The table lists the volume per atom, transverse speed of sound and density of 9 crystals of space group I4/mmm that contain cobalt. All values were calculated with MEAM in LAMMPS 22 Jul 2025.

| crystal | volume per atom (Å³) | transverse speed of sound (km/s) | density (g/cm³) |
|---|---|---|---|
| Co3Pd2 | 12.546 | 3.7 | 10.3 |
| Co4Pd | 11.849 | 3.3 | 9.6 |
| CoNi3 | 10.991 | 3.2 | 8.9 |
| Co2Ni | 11.013 | 3.1 | 8.9 |
| FeCo2Ni2 | 11.221 | 3.1 | 8.6 |
| FeCo8 | 11.174 | 3.1 | 8.7 |
| Co2Cu | 11.431 | 2.9 | 8.8 |
| CoCu2 | 11.683 | 2.7 | 8.8 |
| Mn2FeCo5 | 11.347 | 2.3 | 8.4 |

The transverse speed of sound is highest for Co3Pd2 and lowest for Mn2FeCo5. The values are 3.7 km/s and 2.3 km/s. The transverse speed of sound tends to follow the density. It is mostly higher where the density is higher. CoCu2 and FeCo2Ni2 break the tendency. With 8.8 g/cm³, the density of CoCu2 is higher than the 8.6 g/cm³ of FeCo2Ni2. Its transverse speed of sound, 2.7 km/s, is lower than the 3.1 km/s of FeCo2Ni2.